## The basal-plane Drude plasma energy, product of resistivity and mean free path and volume per atom of crystals that contain silver

Here we turn to 12 crystals that contain silver. Their basal-plane Drude plasma energy, product of resistivity and mean free path and volume per atom, as calculated with PBEsol in VASP, are listed in the table that follows.

| crystal | basal-plane Drude plasma energy (eV) | resistivity × mean free path (×10⁻¹⁶ Ω m²) | volume per atom (Å³) |
|---|---|---|---|
| AgW3 (R-3m) | 5.375 | 10.0 | 15.8 |
| CdAg (CsCl type) | 9.171 | 8.9 | 18.1 |
| InCuAg2 (P4/mmm) | 8.604 | 8.7 | 16.4 |
| LiAg (P-3m1) | 7.801 | 9.7 | 17.0 |
| Al4Ag (I4/mmm) | 9.884 | 7.5 | 16.2 |
| Cu3Ag (I4/mmm) | 8.718 | 7.3 | 12.7 |
| Al2NiAg (R-3m) | 6.347 | 9.5 | 14.2 |
| NiCu2Ag (P4/mmm) | 5.809 | 9.0 | 12.4 |
| AgSb (WC type) | 8.989 | 8.8 | 22.1 |
| TiGa2Ag (P4/mmm) | 4.132 | 13.8 | 15.6 |
| Ag2AuSn (P3m1) | 8.843 | 9.0 | 18.8 |
| Cu2AgIr (P3m1) | 7.360 | 7.7 | 13.5 |

The product of resistivity and mean free path ranges from 7.3 ×10⁻¹⁶ Ω m² for Cu3Ag up to 13.8 ×10⁻¹⁶ Ω m² for TiGa2Ag. We can see a general tendency here: where the basal-plane Drude plasma energy is higher, the product of resistivity and mean free path is mostly smaller. Ag2AuSn is one case that doesn't fit. Its basal-plane Drude plasma energy of 8.843 eV is higher than the 7.360 eV of Cu2AgIr. Its product of resistivity and mean free path of 9.0 ×10⁻¹⁶ Ω m² is larger than the 7.7 ×10⁻¹⁶ Ω m² of Cu2AgIr. The 4 crystals that contain copper have a mean product of resistivity and mean free path of 8.2 ×10⁻¹⁶ Ω m², while the remaining ones average 9.7 ×10⁻¹⁶ Ω m².